### Computed elastic constant C33 and elastic constant C13 of crystals of space group P3m1 that contain sulfur

The table that follows gives calculated values of elastic constant C33 and elastic constant C13 for 9 crystals of space group P3m1 that contain sulfur. All calculations were run in UPET 0.3.1 with PET-OMat-S+D3(BJ).

| crystal | C33 (GPa) | C13 (GPa) |
|---|---|---|
| Sn4SeS7 | 33.7 | 10.7 |
| Al3Ga5Te2Se3S3 | 36.8 | 12.0 |
| In2TeS | 37.7 | 14.7 |
| GeSnSeS3 | 39.4 | 15.7 |
| HfPtS4 | 41.1 | 13.9 |
| Mo4Te4Se3S | 66.6 | 16.5 |
| Mo4Te3Se4S | 69.1 | 16.9 |
| Zn3Cd3Te5S | 86.5 | 29.1 |
| Cd2HgS3 | 90.3 | 41.4 |

A higher elastic constant C13 generally goes along with a higher elastic constant C33 in this table. A comparison of In2TeS with HfPtS4 runs the other way. With 14.7 GPa against 13.9 GPa, the elastic constant C13 of In2TeS is higher, while its elastic constant C33, 37.7 GPa against 41.1 GPa, is lower.